## Computed mean nearest-neighbour distance and density of crystals of space group P6_3/mmc that contain antimony

I ran r2SCAN calculations in the unnamed code for 8 crystals of space group P6_3/mmc that contain antimony, and the table gives the resulting mean nearest-neighbour distance and density.

| crystal | mean nearest-neighbour distance (Å) | density (g/cm³) |
|---|---|---|
| Ti3Sb | 2.8769 | 6.3 |
| ZrNi2Sb | 2.5970 | 8.7 |
| ScSb | 2.8875 | 4.4 |
| CaCuSb | 2.8008 | 5.3 |
| SrCuSb | 2.8768 | 5.8 |
| Ba3SbN | 2.9015 | 5.5 |
| NaSb | 2.9839 | 3.3 |
| Na3Sb | 3.1169 | 2.7 |

The density ranges from 2.7 g/cm³ for Na3Sb to 8.7 g/cm³ for ZrNi2Sb. As a rule, though not without exceptions, a larger mean nearest-neighbour distance goes together with a lower density in this table. One departure from the trend: Ti3Sb has a larger mean nearest-neighbour distance than CaCuSb (2.8769 Å versus 2.8008 Å), while its density is higher (6.3 g/cm³ versus 5.3 g/cm³).